**Formation energy and band gap across a set of crystals that contain fluorine**

Using VASP 6.6.1 with rVV10, the formation energy and band gap were calculated for 15 crystals that contain fluorine, and the results are gathered in the table.

| crystal | formation energy (eV/atom) | band gap (eV) |
|---|---|---|
| ScNbSn2F6 (Amm2) | -2.3838 | 0.000 |
| PbH22C16Br6N2F2 (P-1) | -0.3530 | 0.774 |
| CuH12C4N20F2 (P4nc) | -0.1319 | 0.901 |
| LiF2 (Cmce) | -2.0353 | 0.000 |
| GePbF4 (P2_1) | -2.3859 | 3.709 |
| ScNbPb2F6 (Amm2) | -2.4635 | 0.000 |
| PNF2 (Cmc2_1) | -1.7516 | 5.367 |
| Y2PF3 (Cmmm) | -3.0322 | 0.786 |
| PTeH2C8F3 (P-1) | -0.2669 | 1.007 |
| Ge2SnPbF8 (P1) | -2.3626 | 3.698 |
| CuF2 (Pbca) | -1.6572 | 0.225 |
| HfTiN2F2 (P-4m2) | -2.2443 | 2.129 |
| AuF2 (Pbca) | -0.9660 | 0.000 |
| PaRbF6 (Cmme) | -3.6683 | 3.919 |
| AgF2 (Pbca) | -1.2756 | 0.000 |

At one end of the range sits CuH12C4N20F2, with a formation energy of -0.1319 eV/atom. At the other end is PaRbF6, with -3.6683 eV/atom. We find no consistent pattern linking the band gap to the formation energy in this table.

Whether each of these crystals can be made is not something calculations like these reveal. Some of them exist only on paper.